We report the minimum direct gap, ionisation energy and electron affinity of 9 films that contain arsenic. The values were obtained from HSE06@PBE calculations in GPAW. The geometries come from an earlier relaxation with r2SCAN.

```
crystal          crystal structure    film  minimum direct gap (eV)  ionisation energy (eV)  electron affinity (eV)
RbAsF6(11-20)                  R-3   3.8 Å                    8.337                    11.0                   2.698
Ga2InAs3(010)               Cmc2_1   3.5 Å                    2.420                     5.6                   3.290
AlAs(110)              zinc blende  12.1 Å                    2.282                     5.7                   4.035
GaAs(110)              zinc blende   8.0 Å                    1.958                     5.3                   3.669
Al2GaSbAs2(100)              I-4m2   4.2 Å                    1.875                     5.4                   3.562
Al2B3As5(100)                   C2  12.4 Å                    1.467                     4.9                   3.475
Al2GaAs2P(010)                Imm2   5.9 Å                    1.369                     5.8                   4.618
Ga5As4P(100)                  Imm2   6.0 Å                    1.146                     5.5                   4.597
IrAs2(010)                  P2_1/c   6.1 Å                    1.101                     5.3                   4.450
```

- Of all crystals listed, RbAsF6(11-20) has the largest minimum direct gap (8.337 eV), while IrAs2(010) has the smallest minimum direct gap (1.101 eV).
- A larger minimum direct gap generally goes with a smaller electron affinity, although not in every case.
- A departure from this pattern appears for AlAs(110) and Al2B3As5(100). The minimum direct gap is larger for AlAs(110) (2.282 eV) than for Al2B3As5(100) (1.467 eV), yet the electron affinity is larger for AlAs(110) (4.035 eV) than for Al2B3As5(100) (3.475 eV).